**Numerical results for crystals that contain oxygen: band gaps**

For 16 crystals that contain oxygen, the band gaps were calculated with PBE, using GPAW, and are listed below. All calculations start from structures relaxed earlier with PBEsol. The mean atomic mass is taken from the formula, not calculated. Measured band gaps are usually larger than those from PBE. Calculations of this kind do not show whether all of these crystals can be made. Some exist only on paper.

```
crystal     structure  mean atomic mass (u)  band gap (eV)
BaSnO2         P2_1/c                    72           1.50
HfWO5            Amm2                    63           0.00
Ta2O5            Pmm2                    63           2.08
BaCaHf2O6      P4/mmm                    63           3.67
ZrHf3O8         I-42m                    63           4.46
ZrHf2O6        I4/mmm                    60           3.57
LuTaGe2O6      P4/mmm                    60           0.16
LuGaO3            R-3                    59           3.81
In6WO12           R-3                    56           2.14
LiLaW2O8          I-4                    53           4.08
Ba2ZrTiO6        Pmm2                    51           2.41
LiInSn2O6        Pmm2                    46           0.98
K2TaNbO6         I4mm                    45           1.68
ZrHfTiGeO8         P2                    43           3.14
WPO5           P4/nmm                    42           0.00
Fe2S3O12          R-3                    24           0.90
```

The mean atomic mass and the band gap appear unrelated in these data. Averaged over the 4 crystals that contain zirconium, the band gap is 3.40 eV. For the remaining crystals it is 1.75 eV.